# Calculated net spin moment per atom and band gap of crystals of two elements

Calculations with HSEsol, run in the unnamed plane-wave code, supplied the net spin moment per atom and band gap of the 8 crystals of two elements collected in the table below. The crystal structures used here had previously been brought to equilibrium with rVV10. One column stands apart: the mean atomic mass is read off the formula, not obtained from the calculations.

| crystal | structure | mean atomic mass (u) | net moment per atom (μB) | band gap (eV) |
|---|---|---|---|---|
| MnCl2 | R-3m | 41.9 | 0.00 | 4.86 |
| NiCl2 | R-3m | 43.2 | 0.00 | 3.91 |
| CuF2 | Pbca | 33.8 | 0.33 | 4.08 |
| CrS2 | CdI2 type | 38.7 | 0.71 | 0.00 |
| CrSe2 | P-3m1 | 70.0 | 0.79 | 0.00 |
| VCl2 | CdI2 type | 40.6 | 1.00 | 3.83 |
| FeBr2 | CdI2 type | 71.9 | 1.33 | 0.00 |
| FeCl2 | CdI2 type | 42.2 | 1.33 | 0.00 |

As a rule, crystals with a larger band gap here have a smaller net spin moment per atom, though the pattern is not without exceptions. Not every crystal follows suit. Although VCl2 exceeds CrS2 in band gap, with 3.83 eV against 0.00 eV, its net spin moment per atom of 1.00 μB is larger than that of CrS2, which is 0.71 μB.